We report the Debye temperature and elastic constant C13 of 9 crystals that contain aluminium, calculated at the HSE06 level with the unnamed plane-wave code.

```
crystal     structure  elastic Debye temperature (K)  C13 (GPa)
AlGaSe5           I-4                         241.83       10.8
Ta2AlRu3       P4/mmm                         394.83      194.4
TiAl5Rh        P4/mmm                         544.26       75.2
TiAl           P4/mmm                         610.40       82.4
ZnAl2Te4        P-42m                         226.00       24.4
Al2GaSbAs2       P3m1                         341.01       32.7
TiAl10W          P312                         545.68       59.8
Al3Rh        P6_3/mmc                         482.65       48.1
NbAl10W          P312                         590.08       61.4
```

The highest Debye temperature in the table belongs to TiAl (610.40 K), the lowest to ZnAl2Te4 (226.00 K). Where the Debye temperature is higher, the elastic constant C13 is usually higher too. Compared with Ta2AlRu3, TiAl10W has a higher Debye temperature (545.68 K versus 394.83 K) and yet a lower elastic constant C13 (59.8 GPa versus 194.4 GPa). On average, Debye temperature is 566.78 K for the 3 crystals that contain titanium and 379.40 K for the rest.